## Calculated density of states near the Fermi level and work function of films that contain carbon

For each of 16 films that contain carbon, the table shows the density of states near the Fermi level and work function. These are calculated values (LDA, GPAW). The crystal structures were relaxed beforehand with PBE.

| crystal | crystal structure | film | DOS within 0.2 eV of the Fermi level (states/eV per atom) | work function (eV) |
|---|---|---|---|---|
| Si3GeC2(100) | I-4m2 | 9.8 Å | 0.1 | 4.73 |
| HfC(001) | rock salt | 7.0 Å | 0.2 | 4.26 |
| HfNbC2(010) | Pmmn | 9.1 Å | 0.2 | 4.04 |
| TiC(110) | rock salt | 6.1 Å | 0.2 | 3.98 |
| Hf2TiCN2(001) | I4/mmm | 6.9 Å | 0.3 | 2.77 |
| TaNb2C3(001) | I4/mmm | 13.4 Å | 0.3 | 4.02 |
| SnGeSiC(11-20) | P3m1 | 5.6 Å | 0.4 | 5.12 |
| MoSi2C3(010) | Imm2 | 19.3 Å | 0.4 | 5.48 |
| Ta2NbC3(010) | Immm | 6.7 Å | 0.4 | 3.96 |
| VC(001) | rock salt | 18.8 Å | 0.6 | 4.63 |
| MoC(11-20) | WC type | 5.8 Å | 0.6 | 4.57 |
| TaVC2(10-10) | R-3m | 4.4 Å | 0.6 | 4.75 |
| Nb3WC2(10-10) | – | 11 Å, W at the surface | 0.6 | 4.35 |
| Ta2C(001) | Fd-3m | 8.8 Å | 0.7 | 4.30 |
| Ti2Ru2SiC(001) | – | 7 Å, C at the surface | 0.7 | 3.48 |
| TiMoC(11-20) | P3m1 | 4.5 Å | 0.9 | 3.83 |

The work function does not follow the density of states near the Fermi level in any clear way.